## Calculated density and volume per atom of crystals that contain rubidium

Using VASP with PBE, the density and volume per atom were calculated for 7 crystals that contain rubidium, and the table below gives the values. As for the mean atomic mass, it follows from the formula rather than from the calculations.

| crystal | structure | mean atomic mass (u) | density (g/cm³) | volume per atom (Å³) |
|---|---|---|---|---|
| Cs2Rb | cubic Laves | 117.1 | 1.728 | 112.5 |
| RbAs2 | Fmmm | 78.4 | 1.949 | 66.8 |
| RbHg | WC type | 143.0 | 4.664 | 50.9 |
| Rb4ErP | F-43m | 90.0 | 3.079 | 48.5 |
| RbYSc | P4/nmm | 73.1 | 2.639 | 46.0 |
| RbHg | Fd-3m | 143.0 | 5.511 | 43.1 |
| RbNaAs | P6_3mc | 61.1 | 3.138 | 32.4 |

At one end of the range lies RbHg (Fd-3m), with a density of 5.511 g/cm³. At the other lies Cs2Rb, with 1.728 g/cm³. On the whole, a higher density goes with a smaller volume per atom in this table. RbHg (WC type) and RbYSc run against this tendency: the density of RbHg (WC type) is higher (4.664 g/cm³ against 2.639 g/cm³), yet its volume per atom is larger (50.9 Å³ against 46.0 Å³). Although RbHg (WC type) has the larger volume per atom, it is the denser of the two. The reason is that its atoms are heavier on average, with a mean atomic mass of 143.0 u against 73.1 u for RbYSc, and density is mean atomic mass divided by volume per atom.